For 7 crystals of three elements, the table gives the minimum direct gap, mean nearest-neighbour distance and density as calculated with MS0. The calculations were run in VASP. The mean atomic mass is taken from the formula of each crystal and does not come from the calculations.

| crystal | structure | minimum direct gap (eV) | mean nearest-neighbour distance (Å) | mean atomic mass (u) | density (g/cm³) |
|---|---|---|---|---|---|
| LiScO2 | P6_3/mmc | 4.410 | 1.84 | 20.97 | 2.8 |
| RbScO2 | P6_3/mmc | 1.818 | 2.26 | 40.61 | 4.0 |
| GeSiC2 | P3m1 | 3.771 | 1.91 | 31.18 | 4.7 |
| Zn4Se3S | P-43m | 1.944 | 2.40 | 66.31 | 5.0 |
| Ca2AuSb | Heusler | 0.271 | 3.25 | 99.72 | 6.3 |
| Sr2AuSb | Heusler | 0.867 | 3.42 | 123.49 | 6.7 |
| Ba2AuSb | Heusler | 1.106 | 3.57 | 148.35 | 7.0 |

As a general tendency, the density and the mean nearest-neighbour distance rise together: crystals whose density is higher usually have a larger mean nearest-neighbour distance. RbScO2 and GeSiC2 are one counterexample. The density of GeSiC2 (4.7 g/cm³) is higher than that of RbScO2 (4.0 g/cm³), but the mean nearest-neighbour distance of GeSiC2 (1.91 Å) is smaller than that of RbScO2 (2.26 Å). Looking at the density column, Ba2AuSb comes out on top with 7.0 g/cm³ and LiScO2 at the bottom with 2.8 g/cm³. A steady rise in the density is seen in the series Ca2AuSb 6.3 g/cm³, Sr2AuSb 6.7 g/cm³, Ba2AuSb 7.0 g/cm³, where one element is replaced by the next one down its group.